### Selected crystals that contain tantalum and their calculated density and density of states near the Fermi level

The table below lists the density and density of states near the Fermi level of 12 crystals that contain tantalum. All values were calculated with rSCAN in VASP.

| crystal | structure | density (g/cm³) | DOS within 0.2 eV of the Fermi level (states/eV per atom) |
|---|---|---|---|
| TaMo | Cmmm | 13.766 | 0.7 |
| TiTa | P-3m1 | 10.661 | 1.3 |
| Ta3Ge | Pm-3n | 14.962 | 1.0 |
| Ta4NbN5 | P-6m2 | 13.593 | 0.0 |
| TiTa | Cmmm | 10.866 | 1.7 |
| TaNbRu2 | P4/mmm | 12.466 | 0.8 |
| TaO2 | P4_2/mnm | 10.043 | 0.4 |
| Ta2NbSi6 | C222 | 7.927 | 0.3 |
| ZrTa2C3 | I4/mmm | 11.617 | 0.3 |
| TaVSiGe | Pmm2 | 9.139 | 0.4 |
| HfTaN2 | P-6m2 | 14.636 | 0.3 |
| TaAl3 | I4/mmm | 6.960 | 0.1 |

Among the crystals in the table, Ta3Ge has the highest density, at 14.962 g/cm³, and TaAl3 has the lowest density, at 6.960 g/cm³. Within this table, the density and the density of states near the Fermi level show no clear relation to each other. For TaMo the density is 13.766 g/cm³ and for Ta4NbN5 it is 13.593 g/cm³, almost the same value, while the density of states near the Fermi level amounts to 0.7 states/eV per atom for the former and 0.0 states/eV per atom for the latter.